The table lists the density of states near the Fermi level, substitution energy and distance to the site's neighbours of 9 oxygen-doped crystals that contain nitrogen, calculated with r2SCAN in the unnamed plane-wave code.

| crystal | crystal structure | defect | DOS within 0.4 eV of the Fermi level (states/eV per atom) | substitution energy (eV) | mean distance to neighbours (Å) |
|---|---|---|---|---|---|
| Ca2InN | Cmcm | O-doped, cell of 32 atoms | 0.21 | -4.5 | 2.44 |
| Zr8CN7 | C2/m | O-doped, cell of 32 atoms | 0.29 | -1.6 | 2.37 |
| Ti2N | I4_1/amd | O-doped, cell of 30 atoms | 0.47 | -1.5 | 2.08 |
| ZrN | rock salt | O-doped, cell of 54 atoms | 0.32 | -1.4 | 2.38 |
| ZrHfN2 | Pm | O-doped, cell of 24 atoms | 0.31 | -1.1 | 2.35 |
| Hf5N4 | R-3m | O-doped, cell of 36 atoms | 0.40 | -0.9 | 2.35 |
| V3GeN | Cmcm | O-doped, cell of 30 atoms | 0.71 | -0.8 | 2.03 |
| Ta5NbN3 | Cm | O-doped, cell of 27 atoms | 0.38 | -0.4 | 2.17 |
| Ta2W2CN3 | P3m1 | O-doped, cell of 32 atoms | 0.23 | 0.3 | 2.26 |

In this set, the density of states near the Fermi level is highest for O-doped V3GeN (0.71 states/eV per atom) and lowest for O-doped Ca2InN (0.21 states/eV per atom). Across the table, density of states near the Fermi level and distance to the site's neighbours mostly move in opposite directions, a higher density of states near the Fermi level usually meaning a smaller distance to the site's neighbours. Despite a density of states near the Fermi level of 0.32 states/eV per atom, higher than the 0.23 states/eV per atom of O-doped Ta2W2CN3, O-doped ZrN has a distance to the site's neighbours of 2.38 Å, which is larger than the 2.26 Å of O-doped Ta2W2CN3.